Point defects in crystals that contain thallium compared by maximum shift of a host atom and density of states near the Fermi level

Calculated values only: maximum shift of a host atom and density of states near the Fermi level of 6 point defects in crystals that contain thallium, obtained with the unnamed code at the PBE level.

| crystal | crystal structure | defect | max. shift of a host atom (Å) | DOS within 0.4 eV of the Fermi level (states/eV per atom) |
|---|---|---|---|---|
| Tl | hcp | O interstitial, −1% biaxial strain in the (0001) plane, cell of 37 atoms | 0.082 | 0.47 |
| Y2InTl5 | I4/mmm | Tl vacancy (next to 2 In, 6 Tl and 4 Y), cell of 31 atoms | 0.163 | 0.54 |
| CaTl | CsCl type | H interstitial, cell of 33 atoms | 0.289 | 0.49 |
| Tl2WCl6 | Fm-3m | W-on-Tl antisite, cell of 36 atoms | 0.355 | 0.83 |
| Ti5TlSe8 | C2/m | Tl interstitial, cell of 29 atoms | 1.388 | 0.67 |
| Tl2Pt | I4/mcm | Tl interstitial, cell of 25 atoms | 2.918 | 0.45 |

No clear relation between maximum shift of a host atom and density of states near the Fermi level shows up in this table. Between the Tl interstitial in Tl2Pt (0.45 states/eV per atom) and the W-on-Tl antisite in Tl2WCl6 (0.83 states/eV per atom) lies the whole spread of density of states near the Fermi level in this table.